### Band gap, ionisation energy and electron affinity for a set of films that contain silicon

The table lists the band gap, ionisation energy and electron affinity of 7 films that contain silicon, calculated with PBEsol in GPAW. The geometries come from an earlier relaxation with r2SCAN.

| crystal | crystal structure | film | band gap (eV) | ionisation energy (eV) | electron affinity (eV) |
|---|---|---|---|---|---|
| SiO2(100) | rutile | 10.5 Å | 4.668 | 8.40 | 3.7 |
| LiSi2N3(110) | Cmc2_1 | 4.6 Å | 3.316 | 5.04 | 1.7 |
| MgSiO3(001) | C2/c | 7.4 Å | 3.045 | 5.85 | 2.8 |
| SnSiO4(100) | P-42_1m | 4.5 Å | 2.641 | 7.77 | 5.1 |
| Si5Sn(11-20) | P3m1 | 7.9 Å, H-capped | 1.165 | 4.57 | 3.4 |
| SiGe(010) | Ama2 | 11.1 Å, H-capped | 1.007 | 4.73 | 3.7 |
| Si3Sn(010) | Fmm2 | 19.3 Å, H-capped | 0.335 | 4.28 | 3.9 |

The band gap ranges from 0.335 eV for Si3Sn(010) to 4.668 eV for SiO2(100). Crystals with a higher ionisation energy mostly have a larger band gap as well. Compare SnSiO4(100) and LiSi2N3(110): the ionisation energy is 7.77 eV against 5.04 eV, so higher for SnSiO4(100), but the band gap of SnSiO4(100), 2.641 eV, is smaller than the 3.316 eV of LiSi2N3(110). Averaged over the 3 crystals that contain oxygen, the band gap is 3.451 eV, against 1.456 eV for the remainder.